Computed mean nearest-neighbour distance and ionisation energy of films with (10-10) faces

The table lists the mean nearest-neighbour distance and ionisation energy of 20 films with (10-10) faces. I calculated all values with PBE in VASP 6.6.1.

```
crystal            crystal structure                     film  mean nearest-neighbour distance (Å)  ionisation energy (eV)
B6As2PN3(10-10)                 P31m                   13.4 Å                               1.6690                     4.2
AlN(10-10)                         –  14 Å, Al at the surface                               1.8597                     5.6
ScAlN2(10-10)                   R-3m                    3.5 Å                               1.9481                     4.2
Na2LiF3(10-10)                 P-3m1                   11.0 Å                               2.0505                     6.7
ScInO3(10-10)               P6_3/mmc                    6.0 Å                               2.0750                     6.0
Rb2SnF6(10-10)                 P-3m1                   16.1 Å                               2.2227                     7.4
GaInS3(10-10)                    R32                    5.6 Å                               2.3137                     6.4
Zn2SeS(10-10)                 P6_3mc                    6.8 Å                               2.3184                     5.6
AlP(10-10)                  wurtzite                   13.5 Å                               2.3456                     5.7
Zn4TeS3(10-10)                     –  13 Å, Te at the surface                               2.3702                     4.4
ZnSe(10-10)                 wurtzite                    3.5 Å                               2.4040                     5.8
NaS(10-10)                     P-62m                    4.4 Å                               2.4342                     3.5
TiTl2As2S6(10-10)                P-3                    5.7 Å                               2.4399                     4.9
MgZnSe2(10-10)                P6_3mc                    7.2 Å                               2.4567                     5.9
CdS(10-10)                  wurtzite                    7.3 Å                               2.4868                     6.0
PbSnS2(10-10)                   R-3m                    4.8 Å                               2.6385                     4.9
Pb4SeS3(10-10)                  R-3m                    4.9 Å                               2.7784                     4.8
MgTe(10-10)                   P6_422                   14.2 Å                               2.7853                     5.7
Mg2TeSe(10-10)                     –   7 Å, Se at the surface                               2.8252                     5.6
Pb3Te2Se(10-10)                P-3m1                    7.9 Å                               2.9986                     4.7
```

In this set, Pb3Te2Se(10-10) has the largest mean nearest-neighbour distance and B6As2PN3(10-10) the smallest mean nearest-neighbour distance, with values of 2.9986 Å and 1.6690 Å. I see no clear connection between the ionisation energy and the mean nearest-neighbour distance of these crystals.